## Computed transverse speed of sound, minimum direct gap and elastic constant C44 of crystals of four elements

Each of the 9 crystals of four elements in the table has been treated with HSE06 in the unnamed plane-wave code, and the transverse speed of sound, minimum direct gap and elastic constant C44 given there are the results of these calculations.

| crystal | structure | transverse speed of sound (km/s) | minimum direct gap (eV) | C44 (GPa) |
|---|---|---|---|---|
| HfMnIrGe | F-43m | 2.775 | 1.100 | 110.06 |
| Ga2CuPS2 | I-4m2 | 3.162 | 1.588 | 54.17 |
| ZrMnIrGe | F-43m | 3.029 | 1.800 | 107.79 |
| TiMnIrGe | F-43m | 3.456 | 2.014 | 145.46 |
| NaZn2AlTe4 | I-42m | 1.747 | 2.102 | 18.09 |
| Ba2AgSbO6 | I4/m | 2.459 | 2.245 | 20.36 |
| AlGaAu2O4 | R-3m | 2.654 | 2.624 | 33.71 |
| AlGaCu2O4 | R-3m | 3.544 | 3.908 | 32.01 |
| Ca2AuBrO2 | R-3m | 2.118 | 4.072 | 17.52 |

Of the crystals listed, AlGaCu2O4 has the highest transverse speed of sound, at 3.544 km/s, and NaZn2AlTe4 the lowest, at 1.747 km/s. The table shows a general tendency for the transverse speed of sound to rise with the elastic constant C44, even if individual crystals depart from it. Counter to this trend, the elastic constant C44 of HfMnIrGe (110.06 GPa) is higher than that of AlGaCu2O4 (32.01 GPa), and yet the transverse speed of sound of HfMnIrGe (2.775 km/s) is lower than that of AlGaCu2O4 (3.544 km/s). Taken together, the 3 crystals that contain gallium reach a mean transverse speed of sound of 3.120 km/s. For the remaining crystals the mean is 2.597 km/s. Replacing one element by the next member below it in the same group, as in TiMnIrGe 3.456 km/s, ZrMnIrGe 3.029 km/s, HfMnIrGe 2.775 km/s, lowers the transverse speed of sound at every step.